In the table that follows, 9 crystals with the Heusler structure that contain ruthenium are listed together with their Fermi velocity and density of states near the Fermi level, as calculated with PBEsol in FLEUR MaX-R8.1. The mean atomic mass is included for comparison. It is obtained from the formula rather than from the calculations.

| crystal | mean atomic mass (u) | mean Fermi velocity (×10⁵ m/s) | DOS within 0.2 eV of the Fermi level (states/eV per atom) |
|---|---|---|---|
| Ga2RhRu | 85.86 | 7.74 | 0.3 |
| LiGa2Ru | 61.86 | 7.20 | 0.4 |
| FeRu2Sn | 94.17 | 3.43 | 0.6 |
| MnRu2Sn | 93.95 | 2.75 | 0.7 |
| LuRu2Sn | 123.95 | 2.71 | 1.1 |
| LiIn2Ru | 84.41 | 6.45 | 0.5 |
| LiAl2Ru | 40.49 | 7.33 | 0.4 |
| MnRu2Si | 71.29 | 2.99 | 0.6 |
| Ru2SiGe | 75.71 | 8.96 | 0.2 |

The density of states near the Fermi level and the Fermi velocity are broadly related in the opposite sense, a higher density of states near the Fermi level usually going with a lower Fermi velocity. A mean density of states near the Fermi level of 0.8 states/eV per atom is obtained for the 3 crystals that contain tin, as compared with 0.4 states/eV per atom for the others. Of all entries, the density of states near the Fermi level of LuRu2Sn is the highest, with 1.1 states/eV per atom. The density of states near the Fermi level of Ru2SiGe is the lowest, with 0.2 states/eV per atom.